## Maximum atomic orbital moment and maximum atomic spin moment across point defects in crystals that contain oxygen

Below are maximum atomic orbital moment and maximum atomic spin moment of 11 point defects in crystals that contain oxygen. None of the values is measured. They were computed in VASP with PBEsol+SOC. Before these calculations, each structure was relaxed with r2SCAN.

| crystal | crystal structure | defect | max. orbital moment of an atom (μB) | max. spin moment of an atom (μB) |
|---|---|---|---|---|
| Mn3WO6 | R-3 | Ta-doped, cell of 40 atoms | 0.04 | 4.3 |
| SiO2 | P4_12_12 | 12.5% Fe | 0.01 | 3.0 |
| WO3 | P4/nmm | 12.5% Fe | 0.03 | 1.8 |
| Mg2VO4 | spinel | 12.5% Cl | 0.03 | 1.6 |
| HfO2 | P2_1/c | Mo-doped, cell of 24 atoms | 0.08 | 1.6 |
| GeNi2O4 | spinel | Br-doped, cell of 28 atoms | 0.15 | 1.5 |
| ZrO2 | P4_2/nmc | W-doped, cell of 24 atoms | 0.23 | 1.4 |
| ZrSiO4 | I4_1/amd | Ta-doped, cell of 48 atoms | 0.22 | 0.7 |
| SrO2 | Cmcm | Y-doped, cell of 36 atoms | 0.00 | 0.4 |
| Ca2Nb2O7 | Fd-3m | Na-doped, cell of 44 atoms | 0.01 | 0.3 |
| Ba3Nb2O8 | R-3m | Ge-doped, cell of 26 atoms | 0.06 | 0.3 |

The maximum atomic orbital moment and the maximum atomic spin moment show no clear relation in this table.